**Formation energies: crystals of three elements**

We calculated the formation energies of 13 crystals of three elements with PBE, using Quantum ESPRESSO. The table collects the results. Mean atomic mass is given for reference. It is determined by the formula, not computed.

```
crystal   structure  formation energy (eV/atom)  mean atomic mass (u)
Zn3Hg3P4      P-43m                      0.2437                  92.2
CoRhRu2       P-6m2                      0.0942                  91.0
CoCuSn2        Pnnm                     -0.0097                  90.0
ZnAlAg6      P4/mmm                     -0.0428                  92.4
GaIn4Sb5        R3m                     -0.1166                 113.8
TaSbS8         P422                     -0.2344                  55.9
CdCu6Cl8      Fm-3m                     -0.3939                  51.8
SrBeS4       P2_1/c                     -0.7710                  37.5
ZrBrCl       P4/nmm                     -0.8716                  68.9
Hf3Ti5N8     P4/mmm                     -1.7081                  55.4
SiGeO4         R-3m                     -2.0917                  27.5
GaPO4        P3_121                     -2.0980                  27.4
V3CrO6           R3                     -2.1454                  30.1
```

The formation energy ranges from -2.1454 eV/atom for V3CrO6 up to 0.2437 eV/atom for Zn3Hg3P4. Crystals with a higher mean atomic mass mostly have a higher formation energy too. CoRhRu2 and GaIn4Sb5 are one counterexample. The mean atomic mass of GaIn4Sb5 (113.8 u) is higher than that of CoRhRu2 (91.0 u), but the formation energy of GaIn4Sb5 (-0.1166 eV/atom) is lower than that of CoRhRu2 (0.0942 eV/atom). If we group by whether the crystals contain oxygen, the 3 that do average -2.1117 eV/atom in formation energy, and the others -0.3810 eV/atom. Same mean atomic mass within a small margin, 55.9 u for TaSbS8 and 55.4 u for Hf3Ti5N8, but a clear gap in formation energy: -0.2344 eV/atom and -1.7081 eV/atom.